# Calculated band gap, effective electron mass and density of crystals that contain yttrium

For 12 crystals that contain yttrium, the band gap, effective electron mass and density were calculated with CP2K at the PBE level and are given in the table.

\begin{tabular}{lrrrr}
\hline
crystal & structure & band gap (eV) & electron mass (mₑ) & density (g/cm³) \\
\hline
YNbPb2O6 & Fm-3m & 2.07 & 0.275 & 7.671 \\
Lu2Y2SO5 & C2 & 3.57 & 0.402 & 6.605 \\
LaYAl2O6 & P4/mmm & 3.04 & 0.459 & 5.879 \\
YBO3 & cubic perovskite & 2.58 & 0.470 & 5.767 \\
LaYZr2O7 & Imma & 3.45 & 0.767 & 5.641 \\
YAlO3 & cubic perovskite & 2.85 & 0.458 & 5.333 \\
YAlO3 & Imma & 4.39 & 0.800 & 5.242 \\
YAgS2 & R-3m & 2.05 & 1.088 & 5.022 \\
LuYS3 & R32 & 2.44 & 0.913 & 4.854 \\
YAlO3 & R32 & 4.12 & 0.476 & 4.669 \\
LaYV2O8 & I-4m2 & 2.88 & 1.157 & 4.342 \\
LaYCl6 & P-6 & 4.17 & 1.376 & 3.544 \\
\hline
\end{tabular}

The density ranges from 3.544 g/cm³ for LaYCl6 to 7.671 g/cm³ for YNbPb2O6. The effective electron mass and the density tend to change in opposite directions: crystals with a larger effective electron mass mostly have a lower density.

This does not hold for YBO3 and YAlO3 (cubic perovskite): YBO3 has the larger effective electron mass of the two, 0.470 mₑ compared with 0.458 mₑ, while its density of 5.767 g/cm³ is higher than the 5.333 g/cm³ of YAlO3 (cubic perovskite). The mean density is 5.683 g/cm³ for the 9 crystals that contain oxygen and 4.473 g/cm³ for all other crystals in the table.